**The change in volume per atom and distance to the site's neighbours of point defects in crystals that contain silicon**

In this example, MACE 0.3.16 and MACE-MPA-0 were used to calculate the change in volume per atom and distance to the site's neighbours for 17 point defects in crystals that contain silicon, and the results are collected in the table below.

| crystal | crystal structure | defect | change in volume (%) | mean distance to neighbours (Å) |
|---|---|---|---|---|
| Si5Ge3 | Pm | C-doped, cell of 32 atoms | −3.68 | 2.0456 |
| Y2Si2O7 | P2_1/m | H-doped, cell of 44 atoms | −0.27 | 1.5103 |
| CdCu2SiS4 | Pmn2_1 | Zn-doped, cell of 32 atoms | −1.58 | 2.4097 |
| Si3Ge7 | R3m | 16.7% Mn | −1.28 | 2.3759 |
| Si2GeSnO8 | Cmm2 | In-doped, cell of 24 atoms | 7.01 | 2.1048 |
| NbSiC2 | P3m1 | 25% Ga | 2.98 | 2.0252 |
| Nb4CoSi | P4/mcc | As-doped, cell of 24 atoms | 0.33 | 2.6860 |
| Nb5Si3 | P6_3/mcm | 5% Hf | 0.31 | 2.6898 |
| Ni3IrSi2Ge2 | Pm | 12.5% As | 0.96 | 2.4889 |
| ZnSiN2 | Pna2_1 | 12.5% Ga | 1.35 | 1.9265 |
| ZrTiSi2 | Pmc2_1 | Al-doped, cell of 32 atoms | 0.56 | 2.6918 |
| SiS2 | I-42d | Ni-doped, cell of 24 atoms | 2.29 | 2.1687 |
| CoNi4Si10 | Immm | 10% In | 4.38 | 2.6844 |
| Si | diamond | 3.12% P | −0.88 | 2.3482 |
| SiO2 | P3_221 | 5.56% N | 4.73 | 1.6367 |
| ZrTiSi4 | F222 | 16.7% Hf | −0.13 | 2.7481 |
| Co3Ni2Si10 | C2/m | 5% Al | 0.56 | 2.4035 |

In this set of crystals, the distance to the site's neighbours does not tell us much about the change in volume per atom. The two show no clear connection. A quick scan shows that the change in volume per atom ranges from −3.68 % for C-doped Si5Ge3 up to 7.01 % for In-doped Si2GeSnO8. Look at C-doped Si5Ge3 next to NbSiC2 with 25% Ga. Both have about the same distance to the site's neighbours (2.0456 Å against 2.0252 Å), but the change in volume per atom is −3.68 % for C-doped Si5Ge3 and 2.98 % for NbSiC2 with 25% Ga. Here is another way to group the data. Taking only the 3 crystals that contain oxygen, the mean change in volume per atom is 3.82 %. All the others give 0.44 %.